# Calculated change in volume per atom, density of states near the Fermi level and substitution energy for aluminium-doped crystals that contain tin

Below are change in volume per atom, density of states near the Fermi level and substitution energy for 9 aluminium-doped crystals that contain tin. Every value is a calculated result. The calculations used r2SCAN and were run in VASP.

| crystal | crystal structure | defect | change in volume (%) | DOS within 0.4 eV of the Fermi level (states/eV per atom) | substitution energy (eV) |
|---|---|---|---|---|---|
| Hf2SnC | P6_3/mmc | Al-doped, cell of 32 atoms | -0.704 | 0.3 | 0.019 |
| SiGe3Sn2 | P3m1 | Al-doped, cell of 24 atoms | -1.872 | 0.1 | -0.080 |
| SiSn2 | Imma | Al-doped, cell of 30 atoms | -1.416 | 0.1 | 0.114 |
| Si3GeSnC3 | P3m1 | Al-doped, cell of 32 atoms | -0.344 | 0.1 | 0.137 |
| PtSn2 | fluorite | Al-doped, cell of 24 atoms | -1.946 | 0.3 | -0.758 |
| MgCu4Sn | F-43m | Al-doped, cell of 24 atoms | -0.716 | 0.2 | 0.628 |
| Ca3Rh4Sn13 | Pm-3n | Al-doped, cell of 40 atoms | -0.381 | 0.4 | 0.321 |
| Si5GeSn2 | R3m | Al-doped, cell of 32 atoms | 0.613 | 0.1 | 0.275 |
| CdSnB4 | Pmmm | Al-doped, cell of 24 atoms | -2.717 | 0.3 | -0.599 |

The substitution energy is highest for Al-doped MgCu4Sn (0.628 eV) and lowest for Al-doped PtSn2 (-0.758 eV). As a rule, the change in volume per atom is larger in crystals whose substitution energy is higher. Compare Al-doped MgCu4Sn with Al-doped Si3GeSnC3. The substitution energy is 0.628 eV for Al-doped MgCu4Sn and 0.137 eV for Al-doped Si3GeSnC3, so it is higher for Al-doped MgCu4Sn. The change in volume per atom is -0.716 % for Al-doped MgCu4Sn and -0.344 % for Al-doped Si3GeSnC3, which is smaller for Al-doped MgCu4Sn. Defect energies are given for atoms exchanged with the pure elements. The defects carry no charge.